All values in the table are calculated. They cover the Young's modulus and Poisson's ratio of 8 crystals of space group P-62m and come from PET-OMAD-S runs in UPET 0.3.1.

| crystal | Young's modulus (GPa) | Poisson's ratio |
|---|---|---|
| Mg6SeS5 | 103 | 0.265 |
| Mg6Se5S | 88 | 0.271 |
| Rh5Mo | 350 | 0.306 |
| Mg6Te3Se2S | 66 | 0.306 |
| PdMoGe | 203 | 0.337 |
| Mg4PBr5 | 27 | 0.349 |
| Mg4PCl5 | 31 | 0.357 |
| Mg4PI5 | 19 | 0.365 |

Crystals with a higher Young's modulus tend to have a lower Poisson's ratio. The tendency does not hold for Rh5Mo against Mg6SeS5: the Young's modulus is higher for Rh5Mo (350 GPa against 103 GPa), whereas its Poisson's ratio is higher (0.306 against 0.265).